**Crystals that contain zinc and their Young's modulus and longitudinal speed of sound**

Calculations with PET-MAD-S 1.6, carried out in UPET, yielded the Young's modulus and longitudinal speed of sound of the 11 crystals that contain zinc shown in the table.

\begin{tabular}{lrrr}
\hline
crystal & structure & Young's modulus (GPa) & longitudinal speed of sound (km/s) \\
\hline
Li2ZnAl & F-43m & 96 & 5.8 \\
ThZn2 & P6/mmm & 89 & 3.5 \\
Zn5TeS4 & R3m & 83 & 4.9 \\
Zn6TeSe3S2 & Pm & 78 & 4.5 \\
Zn3Al3Sb2AsSe3 & Cm & 76 & 4.5 \\
Zn3CdTe2Se2 & Fmm2 & 59 & 3.8 \\
Mg3ZnCd2Se3S3 & Cm & 54 & 4.6 \\
Zn3Cd3Te4SeS & Pm & 49 & 3.6 \\
Mg3Zn3Te5Se & P3m1 & 46 & 3.8 \\
ZnCdTe2 & Pmc2\_1 & 42 & 3.3 \\
ZnHg4Se5 & R3m & 41 & 3.0 \\
\hline
\end{tabular}

Crystals with a higher Young's modulus tend to have a higher longitudinal speed of sound as well. The tendency is not followed by ThZn2 and Mg3ZnCd2Se3S3. Although the Young's modulus of ThZn2 is higher (89 GPa against 54 GPa), its longitudinal speed of sound is lower than that of Mg3ZnCd2Se3S3 (3.5 km/s against 4.6 km/s). With 5.8 km/s, the longitudinal speed of sound of Li2ZnAl is the highest in the table. That of ZnHg4Se5, 3.0 km/s, is the lowest.

The ability to make all of these crystals is not demonstrated by such calculations, and some of them are known only on paper.